## Change in volume per atom and distance to the site's neighbours calculated for point defects in crystals that contain silicon

The following table reports calculated change in volume per atom and distance to the site's neighbours for 9 point defects in crystals that contain silicon, obtained with GFN1-xTB in tblite.

| crystal | crystal structure | defect | change in volume (%) | mean distance to neighbours (Å) |
|---|---|---|---|---|
| Si5SnC6 | R3 | 10% In | 2.772 | 2.21 |
| SiGe7 | P3m1 | Al-doped, cell of 32 atoms | 0.305 | 2.50 |
| SiGe | R3m | 12.5% P, +0.5% biaxial strain in the (0001) plane | 0.265 | 2.45 |
| SiGe5Sn4 | Imm2 | 12.5% Sb | -0.122 | 2.64 |
| Si5Ge2Sn | P3m1 | Ga-doped, cell of 32 atoms | -1.457 | 2.49 |
| Si5Sn3 | P3m1 | 16.7% Al | -1.825 | 2.52 |
| SiSn | R-3m | 25% Al | -3.877 | 2.56 |
| Si | P6_3/mmc | 6.25% N, −1.5% biaxial strain in the (0001) plane | -4.435 | 2.05 |
| Si3Ge4Sn | Cm | C-doped, cell of 32 atoms | -4.594 | 2.05 |

Across the crystals listed, the distance to the site's neighbours gives no reliable indication of the change in volume per atom. With a change in volume per atom of 2.772 %, Si5SnC6 with 10% In stands at the upper end of the range, while C-doped Si3Ge4Sn, at -4.594 %, marks the lower end.